Comparing defect formation energy and maximum atomic spin moment in carbon interstitials

Let me start with what is in the table: 10 carbon interstitials and their defect formation energy and maximum atomic spin moment, each value from a GPAW calculation with PBEsol.

```
crystal,crystal structure,defect,defect formation energy (eV),max. spin moment of an atom (μB)
C,diamond,"C interstitial, cell of 33 atoms",11.527,0.279
SiC,wurtzite,"C interstitial, cell of 37 atoms",6.708,0.210
GeSiC2,R3m,"C interstitial, cell of 29 atoms",5.777,0.230
Si4SnC5,P3m1,"C interstitial, cell of 31 atoms",5.353,0.228
Lu2MnS4,spinel,"C interstitial, cell of 29 atoms",3.610,4.117
LiCoAs,P4/nmm,"C interstitial, cell of 25 atoms",2.182,0.113
LiMnAs,P4/nmm,"C interstitial, cell of 25 atoms",1.935,3.314
VAlC2,P6_3mc,"C interstitial, cell of 33 atoms",1.322,0.018
CaMg14Mn,Amm2,"C interstitial, cell of 33 atoms",0.549,3.617
Co,fcc,"C interstitial, cell of 28 atoms",0.515,1.741
```

Of all the crystals here, the C interstitial in C gives the highest defect formation energy, 11.527 eV, and the C interstitial in Co the lowest defect formation energy, 0.515 eV. There is no obvious connection in this table between the defect formation energy of a crystal and its maximum atomic spin moment. On average, the 5 crystals that contain carbon come to a defect formation energy of 6.137 eV, while the remaining crystals average 1.758 eV. Energies of the defects are for atoms exchanged with the pure elements, and the defects are neutral.